**Table of minimum optical phonon frequency, elastic constant C33 and density for crystals that contain bismuth**

The table below lists the minimum optical phonon frequency, elastic constant C33 and density of 7 crystals that contain bismuth, all of which I calculated with PBE in SIESTA.

```
crystal           min. optical phonon at Γ (cm⁻¹)  C33 (GPa)  density (g/cm³)
CuBiO3 (R-3c)                             -101.82       84.8              7.5
AlIn2Bi3 (P3m1)                             21.59       61.4              6.4
Zn2BiBr (R-3m)                              29.20       72.2              7.0
SnPbBi2O6 (R-3)                             64.79      101.3              8.0
PdPtBiSb (P3m1)                             75.47      139.4             11.6
LiBiO3 (R-3)                                82.48       75.3              6.6
Li2MgBi (P4/mmm)                           127.96       51.3              4.8
```

The elastic constant C33 ranges from 51.3 GPa for Li2MgBi to 139.4 GPa for PdPtBiSb. On the whole, the elastic constant C33 is higher where the density is higher. Compare Zn2BiBr and LiBiO3. Although the density of Zn2BiBr (7.0 g/cm³) is higher than that of LiBiO3 (6.6 g/cm³), the elastic constant C33 of Zn2BiBr (72.2 GPa) is lower than that of LiBiO3 (75.3 GPa).

The phonon frequencies below follow the usual convention: an imaginary frequency is printed as a negative number. A single negative value is enough to show that this form of the structure is not stable.